### Net spin moments per atom in a set of crystals of four elements

For 7 crystals of four elements, the table gives the net spin moments per atom. These values come from calculations with r2SCAN+rVV10, carried out in VASP 6.6.1. For the structures themselves we relied on a previous relaxation with PBE+D3(BJ). The mean atomic mass in the table is taken from the formula rather than from the calculations.

```
crystal     structure  net moment per atom (μB)  mean atomic mass (u)
Ca2FeClO3      P4/nmm                      0.67                  31.3
CdCu2Sn3O6       P4mm                      0.03                  57.6
VWSe2N2        P4/mmm                      0.29                  70.1
V2Pt2Se7S        P3m1                      0.22                  89.7
VBiAs2Br2        Pmm2                      0.00                  94.9
TaReW2Se8        Pmm2                      0.03                 113.9
MnBiSbTe4         R3m                      0.71                 128.0
```

The largest net spin moment per atom in the table belongs to MnBiSbTe4, at 0.71 μB, and the smallest to VBiAs2Br2, at 0.00 μB. The mean atomic mass and the net spin moment per atom do not appear to be connected in any evident way here.